The band gap and electron affinity given below for 10 sheets that contain tellurium come from calculations with PBE in GPAW 26.7.0.

| crystal | band gap (eV) | electron affinity (eV) |
|---|---|---|
| Hf4TeSe3S4 | 0.3 | 5.12 |
| Zr4TeSe3S4 | 0.4 | 5.07 |
| Bi4Te2Se3S | 0.8 | 4.88 |
| PbSb2Te4 | 0.8 | 4.37 |
| PbTe | 1.2 | 3.35 |
| CrMoGe2Te6 | 0.2 | 4.80 |
| W3Te2Se4 | 1.4 | 3.50 |
| Hf4TeSe4S3 | 0.1 | 4.98 |
| Sb4Te2Se3S | 0.5 | 4.70 |
| Hf3Te2SeS3 | 0.3 | 4.72 |

The largest electron affinity in the table belongs to Hf4TeSe3S4, at 5.12 eV, while PbTe has the smallest, at 3.35 eV. The band gap and the electron affinity broadly move in opposite directions: a larger band gap usually comes with a smaller electron affinity. A counterexample is Zr4TeSe3S4, whose band gap (0.4 eV) is larger than that of CrMoGe2Te6 (0.2 eV) but whose electron affinity (5.07 eV) is larger than the value for CrMoGe2Te6 (4.80 eV). Taken as a group, the 6 crystals that contain sulfur average 4.91 eV in electron affinity, against 4.00 eV for all other entries.